**Results for crystals of space group I-42m that contain silicon: density, lattice parameter c and mean nearest-neighbour distance**

The table below lists the density, lattice parameter c and mean nearest-neighbour distance of 8 crystals of space group I-42m that contain silicon, which I calculated with PBE in Quantum ESPRESSO.

```
crystal        density (g/cm³)    c (Å)  mean nearest-neighbour distance (Å)
La4MnFeRu2Si4              6.4  14.5770                                2.624
Si7Ge                      2.7  10.9998                                2.373
Cu2HgSiTe4                 6.2  11.9348                                2.625
CdCu2SiTe4                 5.6  11.9890                                2.625
Ba6SiGeO10                 5.7  11.5517                                2.160
ZnCu2SiTe4                 5.5  12.0095                                2.597
Si7Pb                      3.7  11.2733                                2.404
Si7Sn                      3.0  11.1990                                2.396
```

The lattice parameter c ranges from 10.9998 Å for Si7Ge to 14.5770 Å for La4MnFeRu2Si4. Looking at the densities and lattice parameters c together, a higher density is mostly accompanied by a larger lattice parameter c. For Cu2HgSiTe4 and ZnCu2SiTe4, the trend is reversed: Cu2HgSiTe4 has the higher density of the two (6.2 g/cm³ and 5.5 g/cm³), but the lattice parameter c of Cu2HgSiTe4 (11.9348 Å) is smaller than that of ZnCu2SiTe4 (12.0095 Å).